Comparing median optical transition energy, extinction coefficient at 589 nm and reflectance at 589 nm across crystals of four elements

Below, the table shows the median optical transition energy, extinction coefficient at 589 nm and reflectance at 589 nm of 10 crystals of four elements, as we calculate them with r2SCAN (shifted to the PBE0 gap) in VASP. The column for mean atomic mass needs no calculation, since the formula alone determines it.

| crystal | median optical transition energy (eV) | extinction coefficient at 589 nm | mean atomic mass (u) | reflectance at 589 nm (%) |
|---|---|---|---|---|
| ScAg2SbS4 (P2/m) | 4.9 | 0.000 | 63.8 | 31.3 |
| ScAg2BiS4 (P2/m) | 5.3 | 0.000 | 74.7 | 27.6 |
| CuSiSbS (R3m) | 5.2 | 0.000 | 61.4 | 28.6 |
| YScC3N6 (Cm) | 8.7 | 0.000 | 23.1 | 13.1 |
| ScAg2AsS4 (P2/m) | 4.5 | 0.002 | 58.0 | 34.2 |
| GaInAg2S4 (I-42m) | 7.5 | 0.034 | 66.1 | 19.0 |
| ScInAg2S4 (P2/m) | 6.7 | 0.000 | 63.0 | 18.2 |
| LuScC3N6 (Cm) | 8.8 | 0.000 | 30.9 | 13.4 |
| Li2GaInS4 (I-42m) | 8.4 | 0.000 | 40.8 | 13.3 |
| LaScAl2O6 (P-3m1) | 11.9 | 0.000 | 33.4 | 9.2 |

Of all the crystals here, LaScAl2O6 shows the highest median optical transition energy, at 11.9 eV, while ScAg2AsS4 shows the lowest median optical transition energy, at 4.5 eV. As a rule, the table shows a lower median optical transition energy for crystals whose reflectance at 589 nm is higher. The trend breaks for GaInAg2S4 and ScInAg2S4. Although the reflectance at 589 nm of GaInAg2S4 is higher (19.0 %, compared with 18.2 % for ScInAg2S4), the median optical transition energy of GaInAg2S4 is higher (7.5 eV, compared with 6.7 eV). The median optical transition energy climbs steadily through the series ScAg2AsS4 4.5 eV, ScAg2SbS4 4.9 eV, ScAg2BiS4 5.3 eV, in which one element moves down its group. The mean median optical transition energy is 6.1 eV for the 7 crystals that contain sulfur, compared with 9.8 eV for the rest of the table.